## Calculated density, lattice parameter a and density of states near the Fermi level for crystals with the hcp structure

The following table gives the density, lattice parameter a and density of states near the Fermi level for 6 crystals with the hcp structure. These values come from WC calculations carried out in SIESTA.

\begin{tabular}{lrrr}
\hline
crystal & density (g/cm³) & a (Å) & DOS within 0.2 eV of the Fermi level (states/eV per atom) \\
\hline
Mg & 1.8 & 3.179 & 0.418 \\
Ag & 10.6 & 2.867 & 0.272 \\
Zn & 8.1 & 2.584 & 0.163 \\
Pb & 11.2 & 3.502 & 0.530 \\
Fe & 9.4 & 2.434 & 1.176 \\
Cd & 9.1 & 2.971 & 0.216 \\
\hline
\end{tabular}

Pb has the largest lattice parameter a in the table, and Fe has the smallest lattice parameter a. Across these crystals, the lattice parameter a does not follow the density in any clear way.